For 6 sheets that contain selenium I calculated the mean nearest-neighbour distance and in-plane Young's modulus with MACE-MPA-0, using MACE. The results are in the table.

| crystal | mean nearest-neighbour distance (Å) | in-plane Young's modulus (N/m) |
|---|---|---|
| SnSe2 | 2.743 | 49.51 |
| Al2TeSe | 2.562 | 47.71 |
| TiGeSe2S2 | 2.475 | 56.07 |
| GeSeS | 2.489 | 54.72 |
| SiSe2 | 2.474 | 74.59 |
| Re2SeS3 | 2.407 | 126.01 |

Of all entries, SnSe2 comes out with the largest mean nearest-neighbour distance (2.743 Å). The smallest mean nearest-neighbour distance is that of Re2SeS3, at 2.407 Å. Sorting by in-plane Young's modulus roughly reverses the order by mean nearest-neighbour distance, since higher in-plane Young's moduli tend to come with smaller mean nearest-neighbour distances. One pair that does not fit is SnSe2 (in-plane Young's modulus 49.51 N/m, mean nearest-neighbour distance 2.743 Å) and Al2TeSe (in-plane Young's modulus 47.71 N/m, mean nearest-neighbour distance 2.562 Å). The in-plane Young's modulus of SnSe2 is higher, and still its mean nearest-neighbour distance is larger.